The table below lists the minimum direct gap and electron affinity of 8 films that contain niobium, calculated with PBE0@PBE in GPAW 26.7.0. Structure relaxation had been done in advance, with PBEsol.

```
crystal,crystal structure,film,minimum direct gap (eV),electron affinity (eV)
LaNbO4(001),I4_1/a,8.6 Å,6.716,1.72
LiNbO3(001),C2/c,19.6 Å,5.186,2.65
NbPO5(100),P4/nmm,16.1 Å,5.396,4.13
YNbO4(001),P2/c,10.5 Å,6.340,2.53
NbNO(001),P2_1/c,5.1 Å,3.761,4.15
NaNbO3(11-20),R3c,5.5 Å,5.977,1.48
Nb2O5(100),Pmmn,9.5 Å,4.870,3.14
Li2TaNbO6(11-20),R-3,5.2 Å,6.056,2.43
```

As a tendency, a larger minimum direct gap went with a smaller electron affinity in this table. YNbO4(001) and NaNbO3(11-20) went against the tendency. The minimum direct gap was larger for YNbO4(001) (6.340 eV) than for NaNbO3(11-20) (5.977 eV), while the electron affinity of YNbO4(001) (2.53 eV) was larger than that of NaNbO3(11-20) (1.48 eV). Of the crystals in the table, LaNbO4(001) had the largest minimum direct gap (6.716 eV) and NbNO(001) the smallest minimum direct gap (3.761 eV).